### Minimum direct gap and electron affinity of films with (010) faces

Below you find the minimum direct gap and electron affinity of 13 films with (010) faces. None of these values were measured. They were calculated with PBE in CP2K.

```
crystal          crystal structure                     film  minimum direct gap (eV)  electron affinity (eV)
HfSnO4(010)                   Cmmm                   10.3 Å                     1.04                    6.06
SiGeO4(010)                   Cmmm                   15.5 Å                     2.03                    5.66
TiO2(010)                     Pbca                   13.9 Å                     2.21                    5.53
Ag4GeCS6(010)                   Cm                   11.8 Å                     0.86                    4.80
Ti2N2O(010)                     Cc                    7.7 Å                     1.76                    4.63
AlGa2AsP2(010)                   –  12 Å, As at the surface                     1.72                    4.16
Ga5InAs6(010)                   Cm                   12.4 Å                     0.76                    4.13
AlGaInP3(010)                 Imm2                    8.0 Å                     1.60                    4.09
AlGaInAs3(010)                Imm2                    4.2 Å                     1.35                    3.92
Ca2BrF3(010)                     –   8 Å, Br at the surface                     2.32                    3.71
Sr2Ca2H7Br(010)                  –  14 Å, Br at the surface                     3.44                    2.88
ZrHfO4(010)                   Pmmn                    7.2 Å                     3.68                    2.41
Ba2Sn(010)                    Pnma                   11.4 Å                     0.20                    2.07
```

Which crystal has the largest minimum direct gap? The answer is ZrHfO4(010), with 3.68 eV. The smallest minimum direct gap is found for Ba2Sn(010), with 0.20 eV. We looked for a connection between the minimum direct gap and the electron affinity. In this table, none is clearly visible.